Values of band gap and mean nearest-neighbour distance in crystals of space group R-3

The table lists the band gap and mean nearest-neighbour distance of 12 crystals of space group R-3. All values come from calculations with rev-vdW-DF2 in VASP.

```
crystal   band gap (eV)  mean nearest-neighbour distance (Å)
LiCoPO4            0.53                               1.6543
HfSnO3             2.31                               2.1023
FeCl3              0.23                               2.3885
MoSn2S6            0.00                               2.4659
HfCl3              0.00                               2.5092
ZnPTe3             0.49                               2.5116
AlBr3              3.74                               2.5150
VBr3               0.00                               2.5270
TiW2Se6            0.00                               2.5433
TiNb2Se6           0.00                               2.5741
AsI3               1.93                               2.8390
SbI3               1.95                               3.0313
```

Knowing the mean nearest-neighbour distance of a crystal here says little about its band gap. Of all entries, SbI3 has the largest mean nearest-neighbour distance (3.0313 Å) and LiCoPO4 the smallest mean nearest-neighbour distance (1.6543 Å). A similar mean nearest-neighbour distance does not mean a similar band gap: AlBr3 has 2.5150 Å and 3.74 eV, TiW2Se6 has 2.5433 Å and 0.00 eV.